# A table of band gap and formation energy for crystals of space group Fm-3m that contain chlorine

Here we look at 10 crystals of space group Fm-3m that contain chlorine. Their band gap and formation energy, given in the table, come from calculations with PBEsol carried out in GPAW. The mean atomic mass is simply obtained from the formula of each crystal, not from the calculations.

| crystal | band gap (eV) | formation energy (eV/atom) | mean atomic mass (u) |
|---|---|---|---|
| CaLi6Cl8 | 5.9 | -1.9733 | 24 |
| Li6ZnCl8 | 4.4 | -1.7436 | 26 |
| MgAg6Cl8 | 1.0 | -0.7214 | 64 |
| CdAg6Cl8 | 0.9 | -0.5660 | 70 |
| Ag6HgCl8 | 0.8 | -0.4735 | 75 |
| K2ReCl6 | 0.7 | -1.3393 | 53 |
| K2CuSbCl6 | 0.5 | -1.2633 | 48 |
| Cs2WCl6 | 0.0 | -1.4545 | 74 |
| Ag2AuAsCl6 | 0.0 | -0.1520 | 70 |
| Li6CoCl8 | 0.0 | -1.6156 | 26 |

If we order the crystals by formation energy, the mean atomic mass mostly increases along the list, so a higher formation energy tends to come with a higher mean atomic mass. MgAg6Cl8 and Cs2WCl6 go against this tendency. MgAg6Cl8 has the higher formation energy (-0.7214 eV/atom against -1.4545 eV/atom), yet its mean atomic mass is lower: 64 u against 74 u.